The table summarizes the band gap and volume per atom computed for 10 crystals of space group I4_1/amd that contain oxygen, using the r2SCAN+rVV10 method as implemented in the unnamed code.

| crystal | band gap (eV) | volume per atom (Å³) |
|---|---|---|
| NiO2 | 0.00 | 9.662 |
| HfSiO4 | 6.02 | 10.714 |
| TiO2 | 2.51 | 11.321 |
| ZrSiO4 | 5.27 | 10.883 |
| Cu2PbO2 | 0.91 | 14.722 |
| ThGeO4 | 4.67 | 14.284 |
| YPO4 | 6.60 | 11.861 |
| SrCu2O2 | 2.03 | 14.347 |
| LuVO4 | 3.32 | 12.628 |
| CaCrO4 | 2.57 | 13.433 |

The volumes per atom range from 9.662 Å³ for NiO2 to 14.722 Å³ for Cu2PbO2. Within this table, the band gap shows no systematic dependence on the volume per atom.